# Results for single layers: minimum direct gap and electron affinity

We calculate the minimum direct gap and electron affinity of 8 single layers with revPBE, using Quantum ESPRESSO, and collect the values in the table below.

| crystal | minimum direct gap (eV) | electron affinity (eV) |
|---|---|---|
| HfIN | 2.2 | 3.96 |
| InI | 2.4 | 2.60 |
| HfBrN | 2.4 | 4.18 |
| HfNCl | 2.6 | 4.32 |
| ZrTe2O8 | 2.6 | 6.28 |
| InBr | 2.6 | 2.48 |
| InCl | 3.0 | 2.28 |
| ZrMo2O8 | 3.3 | 5.47 |

Across these crystals, knowing the electron affinity tells little about the minimum direct gap. ZrTe2O8 has the largest electron affinity in the table, at 6.28 eV, and InCl the smallest, at 2.28 eV.